Crystals that contain platinum: Young's modulus, mean nearest-neighbour distance and minimum optical phonon frequency

Listed below are 12 crystals that contain platinum with their Young's modulus, mean nearest-neighbour distance and minimum optical phonon frequency, as obtained from EAM calculations in LAMMPS 22 Jul 2025.

\begin{tabular}{lrrrr}
\hline
crystal & structure & Young's modulus (GPa) & mean nearest-neighbour distance (Å) & min. optical phonon at Γ (cm⁻¹) \\
\hline
AlPt4 & I4/m & 169.26 & 2.767 & 91.8 \\
Pd3Pt2 & Immm & 177.51 & 2.734 & 67.0 \\
Fe3Pd3Pt2 & P-4m2 & 162.20 & 2.632 & 89.9 \\
FeCoPt2 & Pmmm & 169.09 & 2.617 & 70.4 \\
Fe2Ni2Pd3Pt & Pmm2 & 147.51 & 2.602 & 100.8 \\
Fe2Ni2PdPt3 & Pmm2 & 152.62 & 2.569 & 85.7 \\
Co3Pt & Cu3Au type & 149.84 & 2.560 & 150.4 \\
Ni8Pd3Pt & C2/m & 158.33 & 2.556 & 71.6 \\
Co2PdPt & P2\_1/m & 165.46 & 2.553 & 86.1 \\
Ni9PdPt2 & P4/mmm & 184.09 & 2.530 & 77.0 \\
Co3Ni3Pt2 & Pm & 159.06 & 2.508 & 66.6 \\
Fe2CoNi4Pt & Pmm2 & 162.56 & 2.501 & 112.1 \\
\hline
\end{tabular}

In this table, the Young's modulus does not follow the mean nearest-neighbour distance in any clear way. Of all entries, AlPt4 has the largest mean nearest-neighbour distance, at 2.767 Å, and Fe2CoNi4Pt the smallest, at 2.501 Å.